**Band gap and effective electron mass of crystals that contain magnesium: calculated values**

Calculations with LDA in GPAW 26.7.0 gave the band gap and effective electron mass of 7 crystals that contain magnesium, which the table reports. Before these calculations, all structures had been relaxed with r2SCAN. The mean atomic mass follows from the chemical formula and is not a result of the calculations.

| crystal | structure | mean atomic mass (u) | band gap (eV) | electron mass (mₑ) |
|---|---|---|---|---|
| MgZn2Hg2S5 | Imm2 | 71.65 | 0.868 | 0.1 |
| CsMgI3 | P6_3/mmc | 107.58 | 2.987 | 0.6 |
| Mg2HfGeO6 | Cc | 39.57 | 3.145 | 0.4 |
| MgHfIn2O6 | P-3m1 | 52.84 | 1.410 | 0.3 |
| Mg2InAgS4 | I-42m | 49.94 | 1.477 | 0.2 |
| Mg3HgSe2S2 | Cm | 61.95 | 1.123 | 0.1 |
| MgZnCd2O4 | P1 | 47.31 | 0.486 | 0.1 |

Crystals with a larger band gap tend to have a larger effective electron mass. Compared with CsMgI3, Mg2HfGeO6 has a larger band gap (3.145 eV against 2.987 eV) but an effective electron mass that is smaller (0.4 mₑ against 0.6 mₑ). This pair runs against the tendency. Mg2HfGeO6 shows the largest band gap in the table, 3.145 eV. The smallest band gap, 0.486 eV, belongs to MgZnCd2O4.